**Density and volume per atom of crystals of space group C2/m**

Table lists 8 crystals of space group C2/m with density and volume per atom, calculated with PBEsol in VASP.

```
crystal     density (g/cm³)  volume per atom (Å³)
Sc2Al3InN6              5.0                10.214
NiCu                    9.4                10.797
Ni4WMo                 11.9                11.952
LuGaO3                  8.1                12.000
Cd2HgF6                 7.4                13.473
ZnGe2O3                 5.3                13.630
TaWSi4                  9.5                13.880
V2NiS4                  4.9                14.053
```

Checked volume per atom against density: no clear connection in these data. Density is the mean atomic mass divided by the volume per atom. With mass in u and volume in Å³, multiplying by 1.6605 gives g/cm³. Ni4WMo and LuGaO3: nearly equal volume per atom (11.952 Å³, 12.000 Å³), clearly different density (11.9 g/cm³, 8.1 g/cm³).